Below, 13 crystals that contain tellurium are listed together with their density, volume per atom and band gap. All values were obtained from calculations with r2SCAN in VASP 6.6.1.

| crystal | structure | density (g/cm³) | volume per atom (Å³) | band gap (eV) |
|---|---|---|---|---|
| Mg4Te3S | Cm | 3.48 | 30.570 | 2.5 |
| BeTeO4 | I-4 | 3.75 | 14.807 | 3.5 |
| KAlTe2 | I4/mcm | 4.07 | 32.759 | 2.2 |
| CaMg3Te8 | R-3 | 5.04 | 31.139 | 1.6 |
| In2TeO | Ima2 | 5.15 | 30.057 | 0.9 |
| Cd6TeSe3S2 | P3m1 | 5.32 | 28.712 | 0.3 |
| ZnCd3TeSe2S | Pm | 5.39 | 27.743 | 0.9 |
| Zn5SnTe6 | P3m1 | 5.44 | 30.823 | 0.5 |
| Ge2Sb2Te4Se | Cm | 5.78 | 31.231 | 0.3 |
| Ge3Sn2Te4Se | R3m | 5.99 | 28.976 | 0.5 |
| ZnSn4Te5 | I4/mmm | 6.35 | 30.816 | 0.0 |
| ZrWTe4 | Pc | 7.72 | 28.174 | 0.0 |
| Pb4Te3S | C2/m | 7.91 | 32.635 | 1.0 |

With 7.91 g/cm³, the density of Pb4Te3S is the highest in the table. That of Mg4Te3S, 3.48 g/cm³, is the lowest. Crystals with a larger band gap tend to have a lower density. An exception is formed by Pb4Te3S and Cd6TeSe3S2: Pb4Te3S has the larger band gap (1.0 eV against 0.3 eV), yet its density is higher (7.91 g/cm³ against 5.32 g/cm³).